## Calculated minimum direct gap and ionisation energy for films with (11-20) faces

The minimum direct gap and ionisation energy given here for 9 films with (11-20) faces were obtained by calculation, using HISS as implemented in the unnamed plane-wave code. Structural relaxation was done beforehand with r2SCAN, and the values here were calculated on those structures.

\begin{tabular}{lrrrr}
\hline
crystal & crystal structure & film & minimum direct gap (eV) & ionisation energy (eV) \\
\hline
GaInF6(11-20) & R-3 & 5.2 Å & 7.3 & 12.33 \\
Ca2SF2(11-20) & P-3m1 & 9.7 Å & 4.3 & 5.49 \\
Al3GaP2N2(11-20) & P3m1 & 3.5 Å & 4.0 & 6.71 \\
Al3InBAs5(11-20) & R3m & 3.9 Å & 2.5 & 5.97 \\
Ga4BSb2As3(11-20) & R3m & 8.0 Å & 1.6 & 5.31 \\
CuSiAsS(11-20) & R3m & 9.4 Å & 1.5 & 6.01 \\
MgZn2N2(11-20) & P-3m1 & 5.0 Å & 1.3 & 5.53 \\
ZnMoN2(11-20) & P6\_3/mmc & 4.3 Å & 1.2 & 4.89 \\
PbTe(11-20) & NiAs type & 11.2 Å & 0.4 & 4.70 \\
\hline
\end{tabular}

Crystals with a higher ionisation energy mostly have a larger minimum direct gap as well, though not in every case. Compare CuSiAsS(11-20) with Ca2SF2(11-20). Although CuSiAsS(11-20) has the higher ionisation energy (6.01 eV, against 5.49 eV for Ca2SF2(11-20)), its minimum direct gap of 1.5 eV is smaller than the 4.3 eV of Ca2SF2(11-20). The same kind of exception appears for MgZn2N2(11-20) and Ga4BSb2As3(11-20). Although MgZn2N2(11-20) has the higher ionisation energy, with 5.53 eV against 5.31 eV, the minimum direct gap of MgZn2N2(11-20) is smaller, at 1.3 eV compared with 1.6 eV for Ga4BSb2As3(11-20). Although Ca2SF2(11-20) and MgZn2N2(11-20) are almost equal in ionisation energy (5.49 eV against 5.53 eV), the minimum direct gap of Ca2SF2(11-20) is 4.3 eV and that of MgZn2N2(11-20) is 1.3 eV. Of all crystals in the table, GaInF6(11-20) has the highest ionisation energy (12.33 eV) and PbTe(11-20) the lowest (4.70 eV). The mean ionisation energy is 8.12 eV for the 3 crystals that contain gallium and 5.43 eV for all the others.